Density and elastic constant C11 of crystals that contain tantalum

This table gives calculated density and elastic constant C11 of 13 crystals that contain tantalum. The calculations were done with SevenNet-l3i5 in SevenNet.

| crystal | density (g/cm³) | C11 (GPa) |
|---|---|---|
| LiTaO3 (R3c) | 7.2 | 210.05 |
| Ta3NbAl4 (I4/mmm) | 9.2 | 187.14 |
| LaTa2AgO7 (P4/mmm) | 7.1 | 251.09 |
| TiTaFe2 (Heusler) | 10.3 | 260.36 |
| TaNb4Mo5 (P4/mmm) | 10.1 | 286.48 |
| Ta3V3C2N (P3) | 10.9 | 369.86 |
| Ti2TaAl3 (P4/mmm) | 6.0 | 176.03 |
| Ta3Al3C5 (P6_3/mmc) | 9.1 | 340.92 |
| Ta2NbCN2 (P3m1) | 12.2 | 526.78 |
| TaMnFe4 (P-6m2) | 10.2 | 249.44 |
| Ta3NbIr4 (I4/mmm) | 18.0 | 336.19 |
| Sr2LaTaO6 (R-3) | 6.3 | 205.42 |
| Ta2IrW (Heusler) | 18.5 | 286.31 |

Ta2NbCN2 and Ti2TaAl3 mark the two ends of the range in elastic constant C11, with 526.78 GPa and 176.03 GPa. For most crystals, the higher the elastic constant C11, the higher the density. Ta3Al3C5 and TiTaFe2 go against this. Ta3Al3C5 has the higher elastic constant C11 (340.92 GPa against 260.36 GPa), yet its density, 9.1 g/cm³, is lower than that of TiTaFe2, 10.3 g/cm³. The tendency likewise fails for LaTa2AgO7 and Ta3NbAl4. With 251.09 GPa against 187.14 GPa, LaTa2AgO7 has the higher elastic constant C11, while its density (7.1 g/cm³) is lower than that of Ta3NbAl4 (9.2 g/cm³). A mean elastic constant C11 of 412.52 GPa holds for the 3 crystals that contain carbon. The rest average 244.85 GPa. The elastic constant C11 hardly separates Ta3Al3C5 (340.92 GPa) from Ta3NbIr4 (336.19 GPa), while the density does, with 9.1 g/cm³ against 18.0 g/cm³.